For this comparison I took 10 crystals that contain oxygen and calculated their mean nearest-neighbour distance, density and Young's modulus with PET-OMAD-S, using UPET.

\begin{tabular}{lrrr}
\hline
crystal & mean nearest-neighbour distance (Å) & density (g/cm³) & Young's modulus (GPa) \\
\hline
LuBi2IO4 (P4/mmm) & 2.4101 & 9.119 & 100.68 \\
MgO (zinc blende) & 1.9832 & 2.786 & 130.49 \\
RuWO4 (Cmmm) & 1.9621 & 8.975 & 207.23 \\
CaMoO4 (I4\_1/a) & 1.8875 & 4.339 & 92.19 \\
Al2InCu3O6 (C2/m) & 1.8826 & 5.699 & 166.19 \\
LiAlW2O8 (P2) & 1.8599 & 7.145 & 166.59 \\
YAsO4 (I4\_1/a) & 1.8321 & 5.401 & 166.78 \\
SnSiO4 (I4\_1md) & 1.8106 & 5.823 & 252.79 \\
SiGeO4 (I4\_1md) & 1.7888 & 5.283 & 393.60 \\
ZrSiO4 (I4\_1/a) & 1.7389 & 5.191 & 278.25 \\
\hline
\end{tabular}

Here the density and the mean nearest-neighbour distance appear to go their own ways. LuBi2IO4 has the highest density here (9.119 g/cm³), while MgO sits at the other end with 2.786 g/cm³.